Formation energy, effective hole mass and minimum direct gap for a set of crystals of space group C2/m

The following table summarises the formation energy, effective hole mass and minimum direct gap of 9 crystals of space group C2/m, each calculated with rev-vdW-DF2 as implemented in VASP.

| crystal | formation energy (eV/atom) | hole mass (mₑ) | minimum direct gap (eV) |
|---|---|---|---|
| NiPO3 | -1.4216 | 3.1 | 0.955 |
| Zn3Bi2S2Cl8 | -1.0105 | 1.5 | 2.755 |
| SnPO3 | -1.7098 | 1.3 | 2.049 |
| GaB3N4 | -0.7574 | 0.8 | 1.841 |
| NiPS3 | -0.3512 | 0.8 | 0.622 |
| Sn2OF2 | -2.0126 | 0.7 | 2.563 |
| MgGeO2 | -1.8961 | 0.7 | 2.653 |
| AlSe | -0.6835 | 0.4 | 2.131 |
| P2TeSeS | 0.0102 | 0.4 | 0.558 |

In most cases, a larger minimum direct gap goes together with a lower formation energy. A comparison of AlSe with NiPO3 runs against this tendency: AlSe has a larger minimum direct gap (2.131 eV against 0.955 eV), and yet its formation energy, -0.6835 eV/atom, is higher than the -1.4216 eV/atom of NiPO3.